We compute the Young's modulus and longitudinal speed of sound of 9 crystals of space group R3m with SevenNet-0+D3(BJ), using SevenNet 0.13.0, and collect the results in the table below.

```
crystal,Young's modulus (GPa),longitudinal speed of sound (km/s)
AlGa4As5,73.04,4.6
In5As4P,54.67,3.9
Mg2Zn3Cd2Se7,42.40,3.9
SbAsTe2S,17.78,2.8
KNbO3,82.93,6.0
HfSi6C7,214.52,8.4
AlInCdO4,88.77,5.7
Si6GeC7,305.45,10.1
MnCdSe2,29.16,3.6
```

With 10.1 km/s, Si6GeC7 reaches the highest longitudinal speed of sound of the set. SbAsTe2S marks the other end with 2.8 km/s. The longitudinal speed of sound and the Young's modulus follow a common trend: where the longitudinal speed of sound is higher, the Young's modulus is usually higher too.

The trend does not hold for KNbO3 and AlInCdO4. Although the longitudinal speed of sound of KNbO3 is higher (6.0 km/s against 5.7 km/s), its Young's modulus is lower (82.93 GPa against 88.77 GPa). For the 3 entries that contain arsenic, the average longitudinal speed of sound comes to 3.8 km/s, while the remaining entries average 6.3 km/s.